Calculated maximum zone-centre phonon frequency without LO shift and band gap of crystals that contain hafnium

For 10 crystals that contain hafnium we calculated the maximum zone-centre phonon frequency without LO shift and band gap with LDA, running the unnamed code, and the results are summarised below.

| crystal | structure | max. phonon at Γ, no LO shift (cm⁻¹) | band gap (eV) |
|---|---|---|---|
| HfGeO4 | F-43m | 1032 | 4.5 |
| HfTiO4 | F-43m | 1004 | 4.1 |
| Sr2HfPbO6 | I4/m | 763 | 2.5 |
| HfO2 | P4_2/nmc | 678 | 4.5 |
| ZrHfO4 | P-4m2 | 666 | 4.2 |
| HfTa2C3 | Immm | 663 | 0.0 |
| Hf2Ni | antifluorite | 192 | 0.0 |
| HfTe2 | CdI2 type | 185 | 0.0 |
| Hf2Ag | I4/mmm | 163 | 0.0 |
| Hf2InAg | P4mm | 161 | 0.0 |

- In most cases a crystal with a higher maximum zone-centre phonon frequency without LO shift also has a larger band gap.
- Not every pair fits. HfTiO4 has a maximum zone-centre phonon frequency without LO shift of 1004 cm⁻¹ and HfO2 one of 678 cm⁻¹, yet the band gap of HfTiO4 (4.1 eV) is smaller than that of HfO2 (4.5 eV).
- The mean maximum zone-centre phonon frequency without LO shift is 829 cm⁻¹ for the 5 crystals that contain oxygen and 273 cm⁻¹ for the others.